This table gives the mean nearest-neighbour distance and surface energy of 10 films with (10-10) faces. The figures were calculated, using PET-OMat-S within UPET 0.3.1.

```
crystal	crystal structure	film	mean nearest-neighbour distance (Å)	surface energy (J/m²)
GaN(10-10)	wurtzite	11.2 Å	1.9108	1.6
ZrTaC2(10-10)	R-3m	3.7 Å	2.1382	2.7
Zr2CN(10-10)	R-3m	3.8 Å	2.1417	2.4
NiPt(10-10)	R-3m	6.2 Å	2.5275	2.1
HgS(10-10)	wurtzite	10.8 Å	2.5284	0.1
Pd(10-10)	hcp	7.1 Å	2.6914	1.3
Zn(10-10)	hcp	13.7 Å	2.7113	0.6
TiAl(10-10)	P-3m1	7.7 Å	2.7482	1.4
MgTe(10-10)	P6_3mc	7.9 Å	2.7660	0.3
Na3P(10-10)	P6_3/mmc	17.1 Å	2.7985	0.7
```

As a general trend, a crystal with a higher surface energy tends to have a smaller mean nearest-neighbour distance. One case running against this is TiAl(10-10), whose surface energy (1.4 J/m²) exceeds that of HgS(10-10) (0.1 J/m²) while its mean nearest-neighbour distance (2.7482 Å) is larger than that of HgS(10-10) (2.5284 Å).

A further exception is Zr2CN(10-10), which has a higher surface energy than GaN(10-10) (2.4 J/m² compared with 1.6 J/m²) but a larger mean nearest-neighbour distance (2.1417 Å compared with 1.9108 Å). The largest mean nearest-neighbour distance in the table belongs to Na3P(10-10), at 2.7985 Å, and the smallest to GaN(10-10), at 1.9108 Å.